This section reports the density and mean nearest-neighbour distance of 14 crystals that contain cobalt. The values were calculated with UPET 0.3.1, using PET-OMat-S. The mean atomic mass in the table is not a calculated result but follows from the chemical formula.

```
crystal              density (g/cm³)  mean nearest-neighbour distance (Å)  mean atomic mass (u)
TiAl4Co (R-3m)                   3.4                                 2.50                  35.8
CoSO4 (Cmcm)                     3.7                                 1.58                  25.8
ScCoSn (Fmmm)                    6.8                                 2.68                  74.2
CoPtSi4 (C2/m)                   7.0                                 2.34                  61.1
FeCo2NiB4 (Amm2)                 7.3                                 1.96                  34.5
Fe4CoNi3 (P4mm)                  8.5                                 2.47                  57.3
Hf3Co4Ni2Si6 (Fmmm)              8.7                                 2.37                  70.5
Co3RuN (C2)                      8.8                                 1.90                  58.4
ZnCo3NiCu3 (P-6m2)               8.8                                 2.49                  61.4
FeCo6Ni5 (P3m1)                  9.0                                 2.46                  58.6
CoAg2Pb (Heusler)               10.5                                 2.92                 120.5
Nb3Co6NiW3 (Cm)                 12.0                                 2.50                  95.6
MnCoNiPt (Pmmm)                 12.2                                 2.59                  91.9
Co5Re3 (Pmm2)                   14.1                                 2.53                 106.7
```

The smallest mean nearest-neighbour distance was calculated for CoSO4, 1.58 Å, whereas CoAg2Pb reaches the largest mean nearest-neighbour distance in the set, 2.92 Å. When the crystals are compared in pairs, the one with the higher mean atomic mass usually also has the larger mean nearest-neighbour distance. This does not hold for Hf3Co4Ni2Si6 compared with TiAl4Co. With a higher mean atomic mass, 70.5 u versus 35.8 u, Hf3Co4Ni2Si6 nonetheless has a smaller mean nearest-neighbour distance, 2.37 Å versus 2.50 Å.